For 9 crystals of three elements, the band gaps were calculated with r2SCAN using the unnamed plane-wave code, and the results are collected in the table below. Note on method: the structures were relaxed with PBE ahead of, and independently of, the calculations reported here. The mean atomic mass is not a calculated result but follows directly from the chemical formula.

| crystal | structure | band gap (eV) | mean atomic mass (u) |
|---|---|---|---|
| ScAlN2 | Pmc2_1 | 3.44 | 25.0 |
| NaCoO2 | R-3m | 1.69 | 28.5 |
| HfSi3O8 | Pmm2 | 4.03 | 32.6 |
| HfTi3Si4 | Pmm2 | 0.00 | 54.3 |
| Hf11VO24 | Pmm2 | 0.92 | 66.6 |
| GeSn4C3 | P3m1 | 0.00 | 72.9 |
| LiErSe2 | R-3m | 0.66 | 83.0 |
| Mn3FeTe4 | C2/m | 0.22 | 91.4 |
| InPt2Sb | P2_1/m | 0.00 | 156.7 |

On balance, a larger band gap goes with a lower mean atomic mass in this set. One departure from the trend involves LiErSe2 and HfTi3Si4. The band gap is 0.66 eV for LiErSe2 and 0.00 eV for HfTi3Si4, whereas the mean atomic mass is 83.0 u and 54.3 u respectively, so the mean atomic mass of LiErSe2 is higher despite its larger band gap. If the table is divided according to whether the crystals contain oxygen, the 3 that do have a mean band gap of 2.21 eV and the rest 0.72 eV.